For 8 crystals of four elements, the effective hole mass, minimum direct gap, effective electron mass and formation energy were computed at the r2SCAN level with VASP. The values are given in the table. These results did not indicate whether all listed crystals are accessible in practice, and some of them have been described only on paper.

```
crystal             hole mass (mₑ)  minimum direct gap (eV)  electron mass (mₑ)  formation energy (eV/atom)
B3AsPN (P3m1)                0.269                    0.444               0.293                     -0.1174
CuBSeS (P-4)                 0.619                    1.841               0.480                     -0.3123
Zn2PHO5 (P-1)                3.056                    4.088               0.424                     -1.9572
YAlGa2N4 (I-4m2)             0.378                    1.018               0.277                     -0.7594
NaLuSeS (I4_1md)             0.538                    2.315               0.369                     -1.9681
AgAu3Bi4O8 (Imm2)            1.675                    1.847               0.374                     -0.8384
ZnCd3Te2Se2 (Amm2)           0.216                    0.901               0.095                     -0.6373
YScAl2O6 (P2_1/c)            1.253                    3.891               0.576                     -3.4192
```

Crystals with a higher formation energy mostly showed a smaller minimum direct gap. The tendency did not hold for CuBSeS compared with YAlGa2N4: with a higher formation energy (-0.3123 eV/atom against -0.7594 eV/atom), CuBSeS had a larger minimum direct gap, 1.841 eV against 1.018 eV. Grouping the crystals showed a mean formation energy of -2.0716 eV/atom for the 3 that contain oxygen, against -0.7589 eV/atom for all others. Among these crystals, the formation energy was highest for B3AsPN, with -0.1174 eV/atom, and lowest for YScAl2O6, with -3.4192 eV/atom. Despite a similar formation energy, -1.9572 eV/atom for Zn2PHO5 and -1.9681 eV/atom for NaLuSeS, their minimum direct gap differed markedly, at 4.088 eV and 2.315 eV.